## Calculated defect formation energy, density of states near the Fermi level, maximum shift of a host atom and outward shift of the neighbours for arsenic vacancies

We report the defect formation energy, density of states near the Fermi level, maximum shift of a host atom and outward shift of the neighbours of 8 arsenic vacancies. Each value was calculated with r2SCAN, as implemented in the unnamed plane-wave code.

\begin{tabular}{lrrrrrr}
\hline
crystal & crystal structure & defect & defect formation energy (eV) & DOS within 0.4 eV of the Fermi level (states/eV per atom) & max. shift of a host atom (Å) & mean outward shift of neighbours (Å) \\
\hline
BaPd2As2 & I4/mmm & As vacancy, cell of 24 atoms & 0.9 & 0.44 & 0.6 & 0.5 \\
In7Sb2As5 & Immm & As vacancy (site 1 of 3), cell of 27 atoms & 0.1 & 0.39 & 0.3 & 0.2 \\
LaOs4As12 & Im-3 & As vacancy, cell of 33 atoms & 3.1 & 0.17 & 0.2 & 0.1 \\
ZrAs & P6\_3/mmc & As vacancy (site 2 of 2), cell of 31 atoms & 4.0 & 0.40 & 0.1 & 0.1 \\
Nb2AsC & P6\_3/mmc & As vacancy, cell of 31 atoms & 2.5 & 0.38 & 0.0 & 0.0 \\
Ta2AsP & Imm2 & As vacancy, cell of 35 atoms & 4.1 & 0.26 & 0.1 & 0.0 \\
In2AsN & R3m & As vacancy, cell of 51 atoms & 0.1 & 0.13 & 0.5 & -0.2 \\
Ga2SbAs & R3m & As vacancy, cell of 27 atoms & 3.0 & 0.21 & 2.5 & -0.7 \\
\hline
\end{tabular}

The density of states near the Fermi level mostly increases together with the outward shift of the neighbours. Compared with the As vacancy in Nb2AsC, the As vacancy in LaOs4As12 has a larger outward shift of the neighbours (0.1 Å against 0.0 Å) but a lower density of states near the Fermi level (0.17 states/eV per atom against 0.38 states/eV per atom), contrary to the trend. The As vacancy in BaPd2As2 has the largest outward shift of the neighbours in the table, and the As vacancy in Ga2SbAs has the smallest outward shift of the neighbours. Each defect is neutral, and its energy refers to exchange of atoms with the pure elements.